All values in the table below are results of calculations with PBE in GPAW. They give the work function, mean nearest-neighbour distance and surface energy of 14 films that contain strontium.

| crystal | crystal structure | film | work function (eV) | mean nearest-neighbour distance (Å) | surface energy (J/m²) |
|---|---|---|---|---|---|
| SrNi2Ge2(100) | I4/mmm | 8.4 Å | 3.890 | 2.49 | 1.0 |
| SrGe2(11-20) | CdI2 type | 6.3 Å | 3.575 | 2.85 | 0.6 |
| SrCa2MgPb2(100) | Pmn2_1 | 10.2 Å | 3.289 | 3.08 | 0.6 |
| SrCaGe(100) | Pnma | 8.2 Å | 2.309 | 3.14 | 0.6 |
| SrCoAgAs2(100) | P4/nmm | 8.7 Å | 3.790 | 2.59 | 0.8 |
| SrRh2Ge2(101) | I4/mmm | 7.9 Å | 4.245 | 2.57 | 1.2 |
| SrAl4(100) | I4/mmm | 4.5 Å | 3.726 | 2.83 | 0.8 |
| SrGa2In2(010) | Imm2 | 9.8 Å | 3.750 | 2.90 | 0.5 |
| Sr2ZnPdSi6(010) | Cm | 8.8 Å | 3.593 | 2.60 | 0.7 |
| SrAlGe(11-20) | P-6m2 | 6.5 Å | 3.559 | 2.77 | 0.8 |
| SrCa(110) | P4/mmm | 17.3 Å | 2.603 | 4.01 | 0.4 |
| SrB6(110) | Pm-3m | 8.9 Å | 4.822 | 1.87 | 2.8 |
| Sr2LaTaAs4(100) | C2/m | 14.3 Å | 1.781 | 2.80 | 1.1 |
| SrNi2As2(101) | I4/mmm | 11.6 Å | 4.382 | 2.49 | 0.7 |

Of all crystals listed, SrB6(110) has the largest work function (4.822 eV) and Sr2LaTaAs4(100) the smallest (1.781 eV). The work function and the mean nearest-neighbour distance tend to move in opposite directions across the table. The tendency does not hold for SrGa2In2(010) and SrAlGe(11-20). With a work function of 3.750 eV, SrGa2In2(010) exceeds SrAlGe(11-20) (3.559 eV), but the mean nearest-neighbour distance of SrGa2In2(010), 2.90 Å, is larger than that of SrAlGe(11-20), 2.77 Å. Of the crystals listed, 3 contain calcium. Their mean work function is 2.734 eV, while that of the others is 3.738 eV.